The following table gives calculated volume per atom and lattice parameter c for 9 crystals of space group I-42d that contain arsenic. The calculations used SevenNet-l3i5 and were carried out with SevenNet.

```
crystal  volume per atom (Å³)   c (Å)
CdGeAs2                 26.38  11.528
ZnGeAs2                 23.57  11.411
CdSiAs2                 24.85  11.091
ZnSnAs2                 26.39  11.996
MgHfAs2                 28.05  12.270
CdSnAs2                 29.49  12.230
MgSiAs2                 24.10  10.789
BeSiAs2                 19.35  10.742
ZnSiAs2                 22.29  11.084
```

Values of the lattice parameter c lie between 10.742 Å, for BeSiAs2, and 12.270 Å, for MgHfAs2. Crystals with a larger volume per atom tend to have a larger lattice parameter c as well, although the relation is not strict. One case that departs from this is CdSiAs2, whose volume per atom of 24.85 Å³ exceeds the 23.57 Å³ of ZnGeAs2, while its lattice parameter c of 11.091 Å is smaller than the 11.411 Å of ZnGeAs2. Of the crystals listed, 4 contain silicon. Their mean lattice parameter c is 10.927 Å, against 11.887 Å for the remainder.